# Densities of states near the Fermi level for a set of crystals that contain arsenic

Below are calculated densities of states near the Fermi level for 7 crystals that contain arsenic. The calculations used PBE and ran in FLEUR MaX-R8.1. The crystal structures were relaxed beforehand with a different method, r2SCAN. One column needs no calculation. The mean atomic mass comes straight from the formula.

| crystal | mean atomic mass (u) | DOS within 0.2 eV of the Fermi level (states/eV per atom) |
|---|---|---|
| MoAs (P6_3/mmc) | 85.4 | 0.50 |
| ZrAs (P6_3/mmc) | 83.1 | 0.33 |
| MoAs2 (C2/m) | 81.9 | 0.36 |
| CaPd2As2 (I4/mmm) | 80.6 | 0.38 |
| Zn2AsBr (R-3m) | 71.4 | 0.19 |
| Zn3As2 (Pn-3m) | 69.2 | 0.18 |
| V6SiAs (Pm-3) | 51.1 | 1.06 |

There is no obvious pattern between the density of states near the Fermi level and the mean atomic mass in these data. At the top for density of states near the Fermi level stands V6SiAs, with 1.06 states/eV per atom. At the bottom stands Zn3As2, with 0.18 states/eV per atom.